Crystals that contain oxygen: minimum direct gaps

For 8 crystals that contain oxygen, minimum direct gaps were computed at the PBE level using FLEUR and are summarized in the table. The calculations used structures relaxed at the PBEsol level. The mean atomic mass column is obtained from composition alone, not from the calculations.

```
crystal,structure,mean atomic mass (u),minimum direct gap (eV)
WO3,P4/nmm,58.0,0.65
AgAu3O2,R-3m,121.8,1.12
GeSnO2,P2_1/m,55.8,1.95
HfPbO3,cubic perovskite,86.7,2.47
SrHfTiSnO6,F-43m,52.9,2.59
LiScO2,I4_1/amd,21.0,3.97
HfGeO4,I4_1/a,52.5,4.43
SiO2,P3_221,20.0,6.10
```

SiO2 has the largest minimum direct gap in the table (6.10 eV), and WO3 has the smallest minimum direct gap (0.65 eV). Crystals with a larger minimum direct gap tend to have a lower mean atomic mass. AgAu3O2 deviates from this trend: its minimum direct gap (1.12 eV) exceeds that of WO3 (0.65 eV), yet its mean atomic mass (121.8 u) is higher than that of WO3 (58.0 u).